What follows is a table of maximum atomic spin moments for 9 crystals of three elements, computed with LDA in the unnamed plane-wave code. The crystal structures themselves had been relaxed beforehand with a different method, PBEsol. Only the mean atomic mass is not a calculated value here. It is taken from the formula of each crystal.

```
crystal    structure  mean atomic mass (u)  max. spin moment of an atom (μB)
NbV3O8          C2/m                  31.1                              0.98
NbV3S8          C2/m                  41.9                              0.57
Mn2Fe3Ni7       Fmmm                  57.4                              2.51
MnCoNi6         R-3m                  58.3                              2.85
NbV3Se8         C2/m                  73.1                              1.00
Al2CoIr       P4/mmm                  76.3                              0.00
BaMn2As2      I4/mmm                  79.4                              2.92
Mn2Fe3Pd7       Fmmm                  85.2                              3.50
BaMn2Sb2      I4/mmm                  98.1                              3.37
```

- As a rough guide, the crystals whose mean atomic mass is higher are mostly also the ones whose maximum atomic spin moment is larger.
- The tendency does not hold for Al2CoIr and Mn2Fe3Ni7. Although Al2CoIr has a higher mean atomic mass (76.3 u against 57.4 u), its maximum atomic spin moment (0.00 μB) is smaller than that of Mn2Fe3Ni7 (2.51 μB).
- Take NbV3O8 0.98 μB, NbV3S8 0.57 μB, NbV3Se8 1.00 μB. Only one element is replaced each time, by the next one down the same group, yet the maximum atomic spin moment goes up at some steps and down at others.